### Calculated values of effective hole mass and minimum direct gap for a set of sheets that contain tellurium

Each row below is one of 10 sheets that contain tellurium, with its effective hole mass and minimum direct gap as calculated by GPAW using r2SCAN+D3(BJ).

| crystal | form | hole mass (mₑ) | minimum direct gap (eV) |
|---|---|---|---|
| HgPbTe2 | 3 layers | 0.55 | 0.2 |
| Ga4TeSeS2 | single layer | 0.21 | 1.9 |
| W3MoTeS7 | 2 layers | 1.31 | 1.3 |
| Mo2TeS3 | single layer | 3.56 | 1.6 |
| GaSb3Te2SeS3 | single layer | 0.75 | 0.7 |
| Bi3SbTe6 | 2 layers | 6.34 | 0.8 |
| MoTeS | single layer | 4.71 | 1.5 |
| Ga2TeSe | 3 layers | 1.81 | 1.0 |
| As2Te3 | single layer | 0.24 | 0.9 |
| GaIn3Te4 | 3 layers | 1.24 | 1.0 |

The effective hole mass spans from 0.21 mₑ for Ga4TeSeS2 up to 6.34 mₑ for Bi3SbTe6. The effective hole mass does not follow the minimum direct gap in any obvious pattern within this set.